**Table of change in volume per atom and distance to the site's neighbours for point defects in crystals that contain silver**

We calculate the change in volume per atom and distance to the site's neighbours of 15 point defects in crystals that contain silver with PBEsol, using VASP, and collect the results in the table below.

| crystal | crystal structure | defect | change in volume (%) | mean distance to neighbours (Å) |
|---|---|---|---|---|
| Ag2PdO2 | Immm | 25% N | -1.669 | 2.0661 |
| AgO | P4_2/mmc | 12.5% Li | -3.702 | 2.0906 |
| Sc2AgGeN4 | P-6m2 | In-doped, cell of 32 atoms | 0.867 | 2.2263 |
| Cs2AgSbCl6 | Fm-3m | S-doped, cell of 30 atoms | -1.802 | 2.4231 |
| Ag3PS4 | Pmn2_1 | Te-doped, cell of 32 atoms | 1.443 | 2.4558 |
| In5AgS8 | F-43m | 10% Zn | -1.942 | 2.5191 |
| InAgS2 | I-42d | Hg-doped, cell of 32 atoms | 1.668 | 2.5912 |
| Cu3Ag | C2/m | 3.7% Pd | 0.767 | 2.6452 |
| Ag5Pb2O6 | P-31m | Cl-doped, cell of 26 atoms | 6.022 | 2.7220 |
| AgPt | R-3m | 12.5% Li | -1.469 | 2.7752 |
| Al3Ag | Cmmm | Ga-doped, cell of 32 atoms | 0.074 | 2.8575 |
| Ag3Au | P-6m2 | 25% Pt | -0.842 | 2.8599 |
| AgInTe2 | R-3m | Zn-doped, cell of 28 atoms | -1.658 | 2.8759 |
| Ag3Sb | Pmmn | 12.5% Si, +2% biaxial strain in the (010) plane | -0.980 | 2.9039 |
| Mg2Ag5 | Immm | 25% Au | -2.124 | 2.9082 |

The change in volume per atom is largest for Cl-doped Ag5Pb2O6, at 6.022 %, and smallest for AgO with 12.5% Li, at -3.702 %. This set of crystals shows no clear link between change in volume per atom and distance to the site's neighbours. With changes in volume per atom of -1.669 % and -1.658 %, Ag2PdO2 with 25% N and Zn-doped AgInTe2 are close in change in volume per atom, yet their distances to the site's neighbours (2.0661 Å against 2.8759 Å) are clearly apart.